For this report I calculated the change in volume per atom and distance to the site's neighbours of 10 point defects in crystals that contain strontium, using r2SCAN in VASP, and the results are gathered in the table below.

| crystal | crystal structure | defect | change in volume (%) | mean distance to neighbours (Å) |
|---|---|---|---|---|
| SrF2 | fluorite | S-doped, cell of 24 atoms | 6.118 | 2.724 |
| Sr2NbAlO6 | Fm-3m | Cl-doped, cell of 40 atoms | 3.559 | 2.260 |
| SrCuSeF | P4/nmm | Sb-doped, cell of 32 atoms | 2.015 | 2.557 |
| SrClF | P4/nmm | Se-doped, cell of 24 atoms | 1.822 | 3.310 |
| Sr2TiTaO6 | P4/mmm | 25% Bi | 1.283 | 2.828 |
| SrAgAs | P6_3/mmc | 12.5% Cd | 1.089 | 2.663 |
| SrTiO3 | cubic perovskite | Y-doped, cell of 40 atoms | -0.518 | 2.683 |
| Ba2SrTi3O9 | Amm2 | Fe-doped, cell of 30 atoms | -0.649 | 1.983 |
| SrCd2As2 | P-3m1 | Li-doped, cell of 30 atoms | -0.812 | 2.716 |
| SrS | rock salt | Sc-doped, cell of 32 atoms | -2.733 | 2.789 |

In this table there is no clear relationship between the distance to the site's neighbours and the change in volume per atom.